Density and volume per atom of crystals that contain mercury

For 10 crystals that contain mercury, the table gives density and volume per atom as calculated with PET-OMat-S in UPET.

| crystal | structure | density (g/cm³) | volume per atom (Å³) |
|---|---|---|---|
| Zn2CdHgS4 | P1 | 5.1 | 23.192 |
| Zn5HgSe6 | Pm | 5.6 | 24.722 |
| GaAgHg2Se2S2 | Fmm2 | 6.3 | 26.312 |
| CdHgS2 | Pmm2 | 5.9 | 26.555 |
| Hg2SeS | I-42d | 7.4 | 28.845 |
| Mg7HgTe2Se6 | Amm2 | 3.9 | 29.178 |
| Eu2HgBi | Heusler | 9.3 | 31.783 |
| CdHgTeSe | R3m | 6.5 | 33.415 |
| NaSc3HgSb4 | P-43m | 4.6 | 34.042 |
| HgCdTe2 | P-4m2 | 6.4 | 36.702 |

HgCdTe2 shows the largest volume per atom here (36.702 Å³), Zn2CdHgS4 the smallest (23.192 Å³). The volume per atom does not follow the density in any clear way across these crystals. Formula used: density = mean atomic mass / volume per atom, times 1.6605 to convert from u/Å³ to g/cm³. The density hardly separates GaAgHg2Se2S2 (6.3 g/cm³) from HgCdTe2 (6.4 g/cm³). Their volume per atom, however, does: 26.312 Å³ for GaAgHg2Se2S2 and 36.702 Å³ for HgCdTe2.